Below are 6 crystals of space group Cm that contain nitrogen. Their minimum direct gap and formation energy were computed at the rev-vdW-DF2 level with CP2K 2026.2. Note on the mass column: it comes from the formula alone, not from the calculations.

```
crystal    minimum direct gap (eV)  mean atomic mass (u)  formation energy (eV/atom)
YAl2In3N6                    0.896                  47.6                      -0.761
YAl2Ga3N6                    2.124                  36.3                      -1.026
ScAl4InN6                    2.891                  29.3                      -1.392
ScAl4GaN6                    3.525                  25.6                      -1.482
YScAl4N6                     2.803                  27.2                      -1.667
YSc3Al2N6                    0.616                  30.1                      -1.749
```

The minimum direct gap ranges from 0.616 eV for YSc3Al2N6 to 3.525 eV for ScAl4GaN6. So ScAl4GaN6 has the largest value, and YSc3Al2N6 has the smallest. A tendency appears when we sort by the minimum direct gap. As the minimum direct gap becomes larger, the mean atomic mass mostly becomes lower. An example against the trend is YAl2In3N6 compared with YSc3Al2N6. With 0.896 eV against 0.616 eV, YAl2In3N6 has the larger minimum direct gap. Its mean atomic mass, however, is higher: 47.6 u against 30.1 u.